## Values of maximum shift of a host atom, defect formation energy and outward shift of the neighbours obtained for germanium vacancies

Using UPET with PET-OMat-S, the maximum shift of a host atom, defect formation energy and outward shift of the neighbours were computed for 12 germanium vacancies. The table below summarises the results.

```
crystal	crystal structure	defect	max. shift of a host atom (Å)	defect formation energy (eV)	mean outward shift of neighbours (Å)
MgZnSiGeO6	R3	Ge vacancy, cell of 39 atoms	0.4	9.47	0.22
Cd2GeSnO6	R3	Ge vacancy, cell of 39 atoms	0.5	10.27	0.15
Si3Ge3N8	Pm	Ge vacancy (site 2 of 3), cell of 27 atoms	0.2	8.77	0.08
Ge2SiN4	I-42d	Ge vacancy, cell of 27 atoms	0.1	7.84	0.07
SiGeO4	Pmmm	Ge vacancy (site 1 of 2), cell of 35 atoms	0.1	10.27	0.05
SrSc2HfGe2	I4mm	Ge vacancy (9-fold site), cell of 29 atoms	0.5	2.96	0.05
K3AuGe4	Pmmn	Ge vacancy (site 2 of 2), cell of 31 atoms	0.4	1.34	-0.08
Ti6Ni16Ge7	Fm-3m	Ge vacancy (site 2 of 2), cell of 28 atoms	0.1	2.30	-0.11
Ge	P6_3/mmc	Ge vacancy (site 2 of 2), cell of 31 atoms	0.5	2.38	-0.16
SiGe	Cm	Ge vacancy (next to 1 Ge and 3 Si), cell of 35 atoms	0.3	3.31	-0.31
Si4Ge5Sn3	P3m1	Ge vacancy (site 5 of 5), cell of 35 atoms	0.5	0.77	-0.46
GeSn	P3m1	Ge vacancy (site 2 of 3), cell of 23 atoms	2.0	0.49	-0.53
```

Crystals with a larger outward shift of the neighbours tended to have a higher defect formation energy as well. One exception was the Ge vacancy in K3AuGe4, whose outward shift of the neighbours of -0.08 Å was larger than the -0.31 Å of the Ge vacancy in SiGe, while its defect formation energy, 1.34 eV, was lower than that of the Ge vacancy in SiGe, 3.31 eV. The Ge vacancy in Si3Ge3N8 and the Ge vacancy in SiGeO4 formed another exception. Even though the Ge vacancy in Si3Ge3N8 showed a larger outward shift of the neighbours than the Ge vacancy in SiGeO4 (0.08 Å and 0.05 Å), the defect formation energy calculated for the Ge vacancy in Si3Ge3N8, 8.77 eV, was lower than the 10.27 eV calculated for the Ge vacancy in SiGeO4. Splitting the table gave a mean defect formation energy of 10.00 eV for the 3 crystals that contain oxygen and of 3.35 eV for the others.

Defect energies were computed for neutral defects, with atoms exchanged against the pure elements.